Results for silicon vacancies: defect formation energy and gap between filled and empty levels

Calculations with LDA in SIESTA gave the defect formation energy and gap between filled and empty levels of 7 silicon vacancies. These values are collected in the table.

\begin{tabular}{lrrrr}
\hline
crystal & crystal structure & defect & defect formation energy (eV) & gap between filled and empty levels (eV) \\
\hline
SiO2 & P4\_32\_12 & Si vacancy, cell of 23 atoms & 16.17 & 1.0 \\
Si3GeO8 & C2 & Si vacancy (site 2 of 2), cell of 23 atoms & 15.97 & 0.9 \\
TaAlSi2O8 & I-4m2 & Si vacancy (site 2 of 2), cell of 23 atoms & 11.68 & 0.5 \\
SiC & P3m1 & Si vacancy (site 5 of 5), cell of 39 atoms & 7.04 & 0.4 \\
Si5GeN8 & I-4 & Si vacancy (site 1 of 2), cell of 27 atoms & 10.93 & 0.0 \\
Si3N4 & I-43d & Si vacancy, cell of 27 atoms & 7.60 & 0.0 \\
Si7Sn & P-43m & Si vacancy (next to 4 Si), cell of 31 atoms & 2.58 & 0.0 \\
\hline
\end{tabular}

For the Si vacancy in SiO2, the defect formation energy is 16.17 eV. No other crystal here reaches that. At the other end stands the Si vacancy in Si7Sn, with 2.58 eV. Crystals with a higher defect formation energy mostly have a larger gap between filled and empty levels as well. Check the Si vacancy in Si5GeN8 and the Si vacancy in SiC for yourself. The Si vacancy in Si5GeN8 has the higher defect formation energy (10.93 eV, against 7.04 eV for the Si vacancy in SiC), yet its gap between filled and empty levels (0.0 eV) is smaller than that of the Si vacancy in SiC (0.4 eV). The mean defect formation energy is 14.61 eV for the 3 crystals that contain oxygen. It is 7.04 eV for the remaining ones.

Each defect is neutral. Its energy assumes that atoms go to or come from the pure elements.